### Films with (110) faces that contain aluminium: work function and mean nearest-neighbour distance

The following table holds calculated work function and mean nearest-neighbour distance for 8 films with (110) faces that contain aluminium. We run all calculations with PBEsol in GPAW.

```
crystal	crystal structure	film	work function (eV)	mean nearest-neighbour distance (Å)
TiAlCoRh(110)	P4mm	8.5 Å	4.529	2.4633
Al2CuRu(110)	Cmme	4.3 Å	4.719	2.4801
AlGaCu(110)	half-Heusler	8.1 Å	4.713	2.4920
AlWAs(110)	I4mm	4.6 Å	4.250	2.5508
Al4Pt(110)	I4/m	8.8 Å	4.436	2.5531
HfAl(110)	Cmcm	12.3 Å	3.292	2.7212
Al(110)	fcc	5.7 Å	4.216	2.8006
MgSc2Al(110)	Heusler	9.7 Å	4.077	2.9419
```

Of all crystals in the table, Al2CuRu(110) has the largest work function (4.719 eV) and HfAl(110) the smallest (3.292 eV). As a rule, where the work function is larger, the mean nearest-neighbour distance is smaller. One departure is seen for Al2CuRu(110), whose work function of 4.719 eV is larger than the 4.529 eV of TiAlCoRh(110), while its mean nearest-neighbour distance of 2.4801 Å is larger than the 2.4633 Å of TiAlCoRh(110).